### Volume per atom and density of crystals that contain strontium

SevenNet calculations at the SevenNet-l3i5 level were carried out for 9 crystals that contain strontium, and the resulting volume per atom and density are tabulated below. No calculation is required for the mean atomic mass, which is determined by the formula.

| crystal | structure | volume per atom (Å³) | mean atomic mass (u) | density (g/cm³) |
|---|---|---|---|---|
| Sr2SiGeO6 | Pmma | 10.8 | 37.19 | 5.74 |
| SrCaNb2O6 | P4mm | 13.6 | 40.95 | 5.00 |
| BaSr2Ru3O9 | Cmmm | 12.9 | 50.65 | 6.51 |
| SrRuS3 | cubic perovskite | 21.7 | 56.97 | 4.36 |
| BaSrZrHfO6 | P4mm | 14.8 | 59.07 | 6.63 |
| BaSrHf2O6 | Imm2 | 14.4 | 67.79 | 7.81 |
| SrCu2As2 | P-3m1 | 21.3 | 72.91 | 5.69 |
| SrHf2PbO6 | Fm-3m | 14.3 | 74.78 | 8.69 |
| SrAuBi | P6_3/mmc | 31.1 | 164.52 | 8.79 |

Among the crystals listed, SrAuBi has the highest density, at 8.79 g/cm³, and SrRuS3 the lowest, at 4.36 g/cm³. The mean atomic mass is mostly higher where the density is higher. An exception is formed by Sr2SiGeO6 and SrRuS3: the density of Sr2SiGeO6 (5.74 g/cm³) is higher than that of SrRuS3 (4.36 g/cm³), yet its mean atomic mass (37.19 u) is lower than that of SrRuS3 (56.97 u). The lower density of SrRuS3 compared with Sr2SiGeO6, despite the heavier atoms of SrRuS3, results from its larger volume per atom, 21.7 Å³ against 10.8 Å³. Density being the mean atomic mass over the volume per atom, this difference in volume accounts for the result. BaSr2Ru3O9 and SrCu2As2 also depart from the tendency. Although a higher density is found for BaSr2Ru3O9 (6.51 g/cm³ against 5.69 g/cm³), its mean atomic mass is lower, with 50.65 u against 72.91 u for SrCu2As2. SrCu2As2 is the less dense of the two, although its atoms are heavier. This is explained by the room they take up: the volume per atom is 21.3 Å³ for SrCu2As2 against 12.9 Å³ for BaSr2Ru3O9. Since density is the mean atomic mass divided by the volume per atom, the larger volume outweighs the heavier atoms. The density of SrHf2PbO6 (8.69 g/cm³) is nearly the same as that of SrAuBi (8.79 g/cm³), but the mean atomic mass differs clearly: 74.78 u against 164.52 u. For the 3 crystals that contain hafnium, the density averages 7.71 g/cm³, whereas the remaining crystals average 6.01 g/cm³.